### Defect formation energy and gap between filled and empty levels of point defects in crystals that contain tin, calculated values

For 6 point defects in crystals that contain tin, the defect formation energy and gap between filled and empty levels were computed with r2SCAN+rVV10 in the unnamed plane-wave code. The table shows them.

```
crystal     crystal structure                                             defect  defect formation energy (eV)  gap between filled and empty levels (eV)
Ge2SnO6                    C2                  Ge interstitial, cell of 37 atoms                           1.9                                      2.19
Ge4SnTe4Se                R3m  Sn-on-Ge antisite (site 2 of 4), cell of 30 atoms                          -0.4                                      0.62
TiSnS4                  P-3m1                       Ti vacancy, cell of 23 atoms                           5.9                                      1.26
Si3Ge5Sn2                Imm2         Ge vacancy (site 2 of 3), cell of 29 atoms                           2.4                                      0.00
Ge3SnSe2S2                 Pm  Sn-on-Ge antisite (site 4 of 4), cell of 32 atoms                          -0.4                                      1.05
PtSn3Se8                P-3m1                  Sn interstitial, cell of 37 atoms                           0.6                                      0.00
```

The gap between filled and empty levels does not follow the defect formation energy in any clear way in this set.

Defect energies are for neutral defects, with atoms exchanged with the pure elements.